## Extinction coefficient at 193 nm and volume per atom in a set of crystals that contain gallium

The following table contains calculated values: the extinction coefficient at 193 nm and volume per atom of 9 crystals that contain gallium, obtained with r2SCAN in VASP 6.6.1. The mean atomic mass is not a result of the calculations. It follows directly from the chemical formula.

\begin{tabular}{lrrr}
\hline
crystal & extinction coefficient at 193 nm & volume per atom (Å³) & mean atomic mass (u) \\
\hline
Sc3GaN4 (P-43m) & 1.7 & 13.768 & 32.6 \\
Li4AlGaRh2 (P-4m2) & 1.1 & 13.148 & 41.3 \\
Mg2GaAgS4 (I-42m) & 1.2 & 22.037 & 44.3 \\
AlGaTeS2 (Imm2) & 2.0 & 25.826 & 57.7 \\
GaCd2AgO4 (Aem2) & 0.6 & 15.023 & 58.3 \\
GaCd2AgO4 (I-4) & 0.6 & 15.044 & 58.3 \\
GaInAg2S4 (I-42m) & 1.5 & 22.932 & 66.1 \\
AlGaSbAs (Pmm2) & 2.5 & 25.942 & 73.3 \\
GaInSbAs (Pmm2) & 2.4 & 28.695 & 95.3 \\
\hline
\end{tabular}

A tendency can be seen in the table: a larger volume per atom mostly comes with a higher extinction coefficient at 193 nm. Compare Mg2GaAgS4 with Sc3GaN4. The volume per atom is larger for Mg2GaAgS4 (22.037 Å³, against 13.768 Å³), while the extinction coefficient at 193 nm of Mg2GaAgS4 is lower (1.2, against 1.7).